For 6 crystals of space group P-4m2 we have calculated the density and volume per atom with PET-OMat-S, and the runs were done in UPET 0.3.1. The results are tabulated below. No calculation was needed for the mean atomic mass, which is fixed by the formula.

```
crystal,mean atomic mass (u),density (g/cm³),volume per atom (Å³)
CdCuO2,52,6.964,12.40
Hf4TiWSi2O16,52,7.288,11.94
SnGeSiC,58,5.162,18.61
Cd2Co3Cu3N2,62,8.667,11.88
TiV3Mo8,81,8.154,16.43
HgPbSe2,141,6.613,35.51
```

There is a general tendency in the table for a larger volume per atom to go with a lower density, although it does not hold for every pair. Compare TiV3Mo8 and CdCuO2. Although TiV3Mo8 has the larger volume per atom (16.43 Å³, with 12.40 Å³ for CdCuO2), its density is higher, at 8.154 g/cm³ against 6.964 g/cm³. Although TiV3Mo8 has more volume per atom than CdCuO2, it comes out denser. The reason is the mean atomic mass: 81 u for TiV3Mo8 against 52 u for CdCuO2. Of the crystals listed, HgPbSe2 has the largest volume per atom, at 35.51 Å³, whilst Cd2Co3Cu3N2 has the smallest, at 11.88 Å³.